Below you will find minimum optical phonon frequency, volume per atom and maximum zone-centre phonon frequency without LO shift of 9 crystals of space group I-4m2. The numbers come from PBE+D3(BJ) calculations run in CP2K 2026.2.

```
crystal	min. optical phonon at Γ (cm⁻¹)	volume per atom (Å³)	max. phonon at Γ, no LO shift (cm⁻¹)
GaIn2Sb3	14.6	33.3	187.20
Cd2PbSe3	15.4	32.5	178.00
In3Sb2P	33.4	32.0	271.95
AlSb2As3	-26.2	28.2	347.75
Hg3SeS2	16.1	27.3	254.83
ZnCd2Se3	-68.5	26.8	209.04
LaAlS3	15.6	25.5	416.11
SiGe9	60.8	23.0	385.69
GeSnO4	131.1	12.6	753.16
```

The volume per atom is largest for GaIn2Sb3, at 33.3 Å³, and smallest for GeSnO4, at 12.6 Å³. In most cases a larger volume per atom goes along with a lower maximum zone-centre phonon frequency without LO shift. In3Sb2P and ZnCd2Se3 are a case where it does not hold. In3Sb2P has 32.0 Å³ for volume per atom and ZnCd2Se3 has 26.8 Å³, yet the maximum zone-centre phonon frequency without LO shift of In3Sb2P is higher, at 271.95 cm⁻¹ against 209.04 cm⁻¹. For volume per atom, the mean is 31.2 Å³ across the 3 crystals that contain antimony and 24.6 Å³ across the others. Negative values in the phonon table are imaginary frequencies, written with a minus sign. Where one appears, the structure is not stable in this form.